For 10 crystals that contain silicon, the volume per atom, density and formation energy were calculated at the MACE-MPA-0 level using MACE. The results are collected in the following table.

| crystal | structure | volume per atom (Å³) | density (g/cm³) | formation energy (eV/atom) |
|---|---|---|---|---|
| TaWSiC | R3m | 13.36 | 12.6 | −0.170 |
| TiPt7Si8 | Pm | 15.23 | 11.2 | −0.668 |
| ThSi | CsCl type | 24.16 | 8.9 | −0.430 |
| TiPtSiP | P4/nmm | 14.96 | 8.4 | −0.543 |
| HfSiSnC | P3m1 | 18.13 | 7.7 | 0.333 |
| HfSi2GeO8 | Imm2 | 9.57 | 6.3 | −2.652 |
| ZrSi5SnC5 | P3m1 | 13.15 | 4.3 | 0.097 |
| ZrTi3Si8 | Pmm2 | 14.93 | 4.3 | −0.582 |
| HfSiO4 | P-3m1 | 22.89 | 3.3 | −3.027 |
| Si3GeO8 | R3m | 18.23 | 2.2 | −2.640 |

Of all entries, ThSi has the largest volume per atom (24.16 Å³) and HfSi2GeO8 the smallest (9.57 Å³). No clear trend connects the formation energy with the volume per atom for these crystals. The formation energy hardly separates HfSi2GeO8 (−2.652 eV/atom) from Si3GeO8 (−2.640 eV/atom). The volume per atom does: 9.57 Å³ against 18.23 Å³.